Crystals of space group Cmcm that contain indium and their density and volume per atom

This table holds calculated values for 17 crystals of space group Cmcm that contain indium. It gives their density and volume per atom. PBEsol in VASP was used. The calculations do not give the mean atomic mass. The formula does.

```
crystal,mean atomic mass (u),density (g/cm³),volume per atom (Å³)
YSc2In2N5,47.85,6.39,12.4
InB2P3,38.23,3.41,18.6
Sc2InN3,41.13,5.00,13.7
InAs,94.87,6.79,23.2
InAg2,110.19,10.00,18.3
InCl,75.13,4.53,27.6
In2CuP,81.04,6.66,20.2
InSb,118.29,7.27,27.0
InBr,97.36,5.34,30.3
YSc3InN5,40.86,5.58,12.2
GaIn2As3,87.35,5.72,25.4
In,114.82,7.40,25.8
SrIn2Pt,128.09,8.91,23.9
YScInN3,48.45,6.31,12.7
In2PbP2,99.76,6.80,24.3
InI,120.86,5.79,34.7
InPbI3,140.54,5.96,39.1
```

Crystals with a higher mean atomic mass mostly have a larger volume per atom. One exception is InAg2. It has a higher mean atomic mass than InCl (110.19 u against 75.13 u), but a smaller volume per atom (18.3 Å³ against 27.6 Å³). Consider InCl 27.6 Å³, InBr 30.3 Å³, InI 34.7 Å³. One element goes down a group from each crystal to the next. The volume per atom rises every time. The volume per atom is largest for InPbI3 (39.1 Å³) and smallest for YSc3InN5 (12.2 Å³).